**Crystals that contain titanium: calculated minimum direct gaps**

For 18 crystals that contain titanium, we calculated the minimum direct gaps with PW91, using FLEUR MaX-R8.1, and the results are collected in the table below. The crystal structures used here had been relaxed beforehand with a different method, PBEsol. Unlike the other columns, the mean atomic mass comes from the formula rather than from the calculations.

| crystal | structure | minimum direct gap (eV) | mean atomic mass (u) |
|---|---|---|---|
| TiSiC2 | R3m | 1.4 | 25 |
| TiSiC2 | P6_3mc | 1.0 | 25 |
| TiGeO4 | Cmmm | 1.3 | 31 |
| SrCaTi2O6 | I-42m | 2.3 | 32 |
| BaCaTi2O6 | Pm | 2.3 | 37 |
| Sr2TiSnO6 | P4/mmm | 2.4 | 44 |
| Sr2TiSnO6 | I4/m | 3.1 | 44 |
| BaTiO3 | Amm2 | 2.5 | 47 |
| BaTiO3 | cubic perovskite | 1.9 | 47 |
| Cs2TiF6 | P-3m1 | 5.1 | 48 |
| Ba2ZrTiO6 | Fm-3m | 2.4 | 51 |
| PbTiO3 | P4mm | 2.2 | 61 |
| PbTiO3 | cubic perovskite | 1.6 | 61 |
| Ba2TiPbO6 | P4/mmm | 1.2 | 63 |
| ZrTiPb2O6 | I4/m | 2.3 | 65 |
| TiSnPb2O6 | P4/mmm | 1.9 | 68 |
| Ti2Pt2SiGe | R3m | 1.2 | 98 |
| ZrTiPd2Sn2 | P-4m2 | 0.5 | 98 |

The values of the minimum direct gap span from 0.5 eV, found for ZrTiPd2Sn2, to 5.1 eV, found for Cs2TiF6. The mean atomic mass does not follow the minimum direct gap in any evident way across this set. The mean minimum direct gap is 1.2 eV among the 3 crystals that contain silicon and 2.2 eV among the rest.